Calculations with PBEsol in Quantum ESPRESSO 7.5 gave the elastic constant C13 and shear modulus of 19 crystals of two elements, which the table reports.

<table>
<tr><th>crystal</th><th>C13 (GPa)</th><th>shear modulus (GPa)</th></tr>
<tr><td>W2Mo (I4/mmm)</td><td>201</td><td>147</td></tr>
<tr><td>TaRe2 (CdI2 type)</td><td>222</td><td>142</td></tr>
<tr><td>NbP (WC type)</td><td>157</td><td>120</td></tr>
<tr><td>NbIr (P4/mmm)</td><td>215</td><td>117</td></tr>
<tr><td>TiO2 (P4_2/mnm)</td><td>160</td><td>112</td></tr>
<tr><td>TaAs2 (I4/mmm)</td><td>93</td><td>92</td></tr>
<tr><td>WAs (I4_1md)</td><td>173</td><td>87</td></tr>
<tr><td>TiMo3 (P4/mmm)</td><td>157</td><td>81</td></tr>
<tr><td>BeCu (CsCl type)</td><td>69</td><td>77</td></tr>
<tr><td>Al3Mo2 (I4/mmm)</td><td>115</td><td>65</td></tr>
<tr><td>NiS (rock salt)</td><td>136</td><td>55</td></tr>
<tr><td>Si7Sn (P-4m2)</td><td>57</td><td>54</td></tr>
<tr><td>ScCu2 (I4/mmm)</td><td>89</td><td>49</td></tr>
<tr><td>CaCu5 (P6/mmm)</td><td>82</td><td>47</td></tr>
<tr><td>Al2Se3 (R-3c)</td><td>46</td><td>41</td></tr>
<tr><td>SrZn5 (P6/mmm)</td><td>43</td><td>39</td></tr>
<tr><td>MgS (wurtzite)</td><td>44</td><td>18</td></tr>
<tr><td>LiBr (wurtzite)</td><td>16</td><td>6</td></tr>
<tr><td>SnO2 (I-42d)</td><td>11</td><td>5</td></tr>
</table>

Ordering the crystals by shear modulus shows that the elastic constant C13 is generally higher where the shear modulus is higher. The tendency does not hold for NbP compared with WAs. Although the shear modulus of NbP is higher, at 120 GPa against 87 GPa, its elastic constant C13 of 157 GPa is lower than the 173 GPa of WAs. Of all entries, TaRe2 has the highest elastic constant C13 (222 GPa) and SnO2 the lowest elastic constant C13 (11 GPa).